Calculations with r2SCAN+D3(BJ) in the unnamed code were carried out for 11 crystals that contain phosphorus, and the resulting band gap, electronic permittivity and maximum zone-centre phonon frequency without LO shift are tabulated below.

```
crystal      structure  band gap (eV)  electronic relative permittivity  max. phonon at Γ, no LO shift (cm⁻¹)
GaAlP2             R3m            0.9                              10.3                                 470.0
AlGa4InP6           R3            1.7                               8.9                                 448.8
BP            wurtzite            1.1                               8.7                                 825.1
Al4GaP5            R3m            1.8                               7.7                                 487.7
AlP           wurtzite            2.3                               7.4                                 445.1
AlP        zinc blende            1.9                               7.3                                 445.7
Mg3P2            Pn-3m            1.4                               6.9                                 398.3
CuPN2            I-42d            2.1                               6.1                                1027.5
InPSe2S2            C2            2.1                               5.9                                 544.0
AlPSe2S2            C2            2.0                               5.5                                 536.5
MgP2O6            C2/m            5.9                               2.7                                1279.0
```

Among the crystals listed, the band gap is largest for MgP2O6 at 5.9 eV and smallest for GaAlP2 at 0.9 eV. Crystals with a larger band gap tend to have a lower electronic permittivity. An exception is AlP (wurtzite): its band gap is larger than that of AlPSe2S2 (2.3 eV against 2.0 eV), yet its electronic permittivity is higher (7.4 against 5.5).